Crystals of space group Ia-3 that contain oxygen: calculated lattice parameter a and density

The following table gives lattice parameter a and density for 6 crystals of space group Ia-3 that contain oxygen. The values were obtained with SevenNet-0, as implemented in SevenNet 0.13.0.

| crystal | a (Å) | density (g/cm³) |
|---|---|---|
| Y2O3 | 10.70 | 4.89 |
| In2O3 | 10.30 | 6.75 |
| Sc2O3 | 9.91 | 3.76 |
| Mn2O3 | 9.61 | 4.72 |
| V2O3 | 9.59 | 4.52 |
| Al2O3 | 8.97 | 3.76 |

As a tendency, the density is higher for the crystals with a larger lattice parameter a. The tendency fails for Sc2O3 and V2O3. Although Sc2O3 has the larger lattice parameter a, 9.91 Å against 9.59 Å, its density of 3.76 g/cm³ is lower than the 4.52 g/cm³ of V2O3. In this set, Al2O3 has the smallest lattice parameter a, 8.97 Å, and Y2O3 the largest, 10.70 Å.